The following table contains the calculated density, band gap and volume per atom for 10 crystals that contain hafnium. All values were obtained with vdW-DF3-opt1 in Quantum ESPRESSO 7.5.

```json
[
  {"crystal": "HfO2 (P4_2/nmc)", "density (g/cm³)": 10.7, "band gap (eV)": 4.67, "volume per atom (Å³)": 10.9},
  {"crystal": "ZrHfO4 (I4_1/a)", "density (g/cm³)": 8.4, "band gap (eV)": 4.27, "volume per atom (Å³)": 11.0},
  {"crystal": "HfO2 (Pbca)", "density (g/cm³)": 9.0, "band gap (eV)": 4.36, "volume per atom (Å³)": 13.0},
  {"crystal": "SrHfO3 (R-3c)", "density (g/cm³)": 7.7, "band gap (eV)": 4.19, "volume per atom (Å³)": 13.6},
  {"crystal": "Ba2HfNbO6 (Fm-3m)", "density (g/cm³)": 7.6, "band gap (eV)": 0.00, "volume per atom (Å³)": 14.0},
  {"crystal": "HfMnIrGe (F-43m)", "density (g/cm³)": 14.2, "band gap (eV)": 0.00, "volume per atom (Å³)": 14.5},
  {"crystal": "HfAl2Ru (F-43m)", "density (g/cm³)": 8.9, "band gap (eV)": 0.00, "volume per atom (Å³)": 15.6},
  {"crystal": "HfTaSi (Fmmm)", "density (g/cm³)": 12.7, "band gap (eV)": 0.00, "volume per atom (Å³)": 16.9},
  {"crystal": "HfS2 (CdI2 type)", "density (g/cm³)": 6.2, "band gap (eV)": 0.84, "volume per atom (Å³)": 21.8},
  {"crystal": "HfSe2 (CdI2 type)", "density (g/cm³)": 7.6, "band gap (eV)": 0.40, "volume per atom (Å³)": 24.5}
]
```

- The largest volume per atom in the set belonged to HfSe2, at 24.5 Å³, while HfO2 (P4_2/nmc) had the smallest volume per atom, at 10.9 Å³.
- A tendency was seen for the band gap to be smaller in crystals with a larger volume per atom.
- An exception was HfS2, whose volume per atom of 21.8 Å³ exceeded the 14.0 Å³ of Ba2HfNbO6, while its band gap of 0.84 eV was larger than the 0.00 eV of Ba2HfNbO6.
- Grouping the crystals showed that the 5 that contain oxygen had an average volume per atom of 12.5 Å³, while the remaining ones had an average of 18.7 Å³.